We used Quantum ESPRESSO with rev-vdW-DF2 to calculate the distance to the site's neighbours and change in volume per atom of 10 point defects in crystals that contain tantalum. The table shows the values.

| crystal | crystal structure | defect | mean distance to neighbours (Å) | change in volume (%) |
|---|---|---|---|---|
| TaMoTe2Se2 | P3m1 | 25% Bi, +1.2% biaxial strain in the (0001) plane | 2.9710 | 0.0 |
| TaWTe4 | P-6m2 | 25% I | 2.8262 | −0.7 |
| ZrTaTe4 | P-3m1 | 25% Br | 2.8002 | −2.9 |
| TaTeS | P-6m2 | 25% Nb | 2.7997 | 0.2 |
| TaWS4 | P-6m2 | As-doped, cell of 24 atoms | 2.6263 | 0.7 |
| TaMo3Se4S4 | P3m1 | 25% As | 2.6097 | −1.3 |
| TaWSe4 | P-6m2 | 6.25% As, +0.5% biaxial strain in the (0001) plane | 2.5584 | −2.0 |
| TaW3S8 | Pmm2 | Nb-doped, cell of 24 atoms | 2.4578 | 1.0 |
| TaMoO4 | P-6m2 | Sb-doped, cell of 24 atoms | 2.2412 | 3.2 |
| TaMoTeSe3 | P3m1 | N-doped, cell of 24 atoms | 1.9948 | −1.1 |

The distance to the site's neighbours is largest for TaMoTe2Se2 with 25% Bi and smallest for N-doped TaMoTeSe3. Across the table, the change in volume per atom does not predict the distance to the site's neighbours in any clear way.